**Calculated band gap and ionisation energy for films with (11-20) faces that contain selenium**

We calculated the band gap and ionisation energy of 9 films with (11-20) faces that contain selenium with HSE06. The calculations were run in VASP, and the results are collected in the table below. The crystal structures were relaxed beforehand with PBEsol, a different method from the one used for the values here.

| crystal | crystal structure | film | band gap (eV) | ionisation energy (eV) |
|---|---|---|---|---|
| Pb2SeS(11-20) | P3m1 | 6.3 Å | 0.980 | 4.9 |
| CdHgTeSe(11-20) | – | 9 Å, Se at the surface | 1.421 | 5.8 |
| Mg3Hg2SeS4(11-20) | R3m | 4.1 Å | 2.977 | 6.4 |
| CdSe(11-20) | wurtzite | 8.6 Å | 2.501 | 6.4 |
| ZnCdHgSe3(11-20) | P3m1 | 8.4 Å | 2.051 | 6.1 |
| Cd2SeS(11-20) | P3m1 | 8.4 Å | 2.714 | 6.6 |
| HgSe(11-20) | wurtzite | 4.3 Å | 2.204 | 6.0 |
| Sn2SeS(11-20) | R-3m | 8.3 Å | 1.228 | 4.8 |
| CdHgSeS(11-20) | R3m | 8.5 Å | 1.908 | 6.2 |

Among these crystals the band gap is largest for Mg3Hg2SeS4(11-20) and smallest for Pb2SeS(11-20), with values of 2.977 eV and 0.980 eV. As a rule, crystals with a higher ionisation energy also have a larger band gap, though the tendency is not strict. CdHgSeS(11-20) and HgSe(11-20) show an exception. The ionisation energy is higher for CdHgSeS(11-20) (6.2 eV, against 6.0 eV for HgSe(11-20)), yet the band gap of CdHgSeS(11-20) is smaller: 1.908 eV against 2.204 eV.